The table holds calculated maximum atomic spin moment and gap between filled and empty levels for 15 point defects in crystals that contain silicon. The method was HSE06@PBE, and the program was GPAW. The crystal structures were relaxed beforehand with PBEsol.

| crystal | crystal structure | defect | max. spin moment of an atom (μB) | gap between filled and empty levels (eV) |
|---|---|---|---|---|
| Si2GeN4 | P2_1/m | N interstitial, cell of 29 atoms | 0.29 | 2.82 |
| Si3GeO8 | P-4 | Si vacancy (site 2 of 2), cell of 23 atoms | 0.50 | 2.54 |
| Zr3Si3N8 | R3 | F interstitial, cell of 29 atoms | 0.20 | 2.10 |
| Si2N2O | Cmc2_1 | S-doped, cell of 30 atoms | 0.25 | 2.02 |
| Si3Ge3N8 | Pm | C-doped, cell of 28 atoms | 0.24 | 2.00 |
| Si2GeO6 | C2 | Si vacancy, cell of 35 atoms | 0.61 | 1.98 |
| SiO2 | Pna2_1 | 12.5% Sb | 0.20 | 1.91 |
| SrSi6N8 | Imm2 | 6.25% C | 0.21 | 1.89 |
| Zn2SiO4 | I-42d | Si vacancy, cell of 27 atoms | 0.47 | 1.74 |
| SiSeS | P1 | 8.33% P | 0.26 | 1.50 |
| Si3N4 | P31c | Se-doped, cell of 28 atoms | 0.19 | 1.44 |
| MgZnSiO4 | Imma | Sb-doped, cell of 28 atoms | 0.24 | 1.31 |
| In2Si2O7 | C2/m | Si vacancy, cell of 32 atoms | 0.63 | 1.21 |
| ZrHfSi2O8 | I-4m2 | B-doped, cell of 48 atoms | 0.13 | 0.92 |
| SiGe3Sn2N8 | Pm | Ge vacancy (site 3 of 3), cell of 27 atoms | 0.35 | 0.62 |

Sort the crystals by gap between filled and empty levels. The maximum atomic spin moment then rises and falls without a clear trend. The gap between filled and empty levels of C-doped Si3Ge3N8 is 2.00 eV, close to the 1.98 eV of the Si vacancy in Si2GeO6. The maximum atomic spin moment, however, is 0.24 μB for C-doped Si3Ge3N8 and 0.61 μB for the Si vacancy in Si2GeO6.